Here are the calculated formation energy, band gap and lattice thermal conductivity at 300 K for 8 crystals of two elements, obtained with rVV10 in VASP.

```
crystal	structure	formation energy (eV/atom)	band gap (eV)	lattice thermal conductivity at 300 K (W/(m K))
MoTe2	P6_3/mmc	-0.171	0.673	13.74
MoSe2	P6_3/mmc	-0.585	0.777	26.50
MoSe2	R3m	-0.585	0.786	26.07
WTe2	P6_3/mmc	0.035	0.799	13.71
MoS2	P6_3/mmc	-0.964	0.822	54.52
WTe2	R3m	0.040	0.845	14.12
WSe2	P6_3/mmc	-0.449	0.916	30.41
WSe2	P6_3mc	-0.445	0.956	27.28
```

Of the crystals in the table, MoS2 has the highest lattice thermal conductivity at 300 K, 54.52 W/(m K), and WTe2 (P6_3/mmc) the lowest lattice thermal conductivity at 300 K, 13.71 W/(m K). On the whole, the lattice thermal conductivity at 300 K is lower where the formation energy is higher.

An exception is WSe2 (P6_3mc): its formation energy is higher than that of MoSe2 (R3m) (−0.445 eV/atom against −0.585 eV/atom), yet its lattice thermal conductivity at 300 K is higher (27.28 W/(m K) against 26.07 W/(m K)). Of the crystals, 3 contain tellurium. Their mean lattice thermal conductivity at 300 K is 13.86 W/(m K), that of the others 32.96 W/(m K).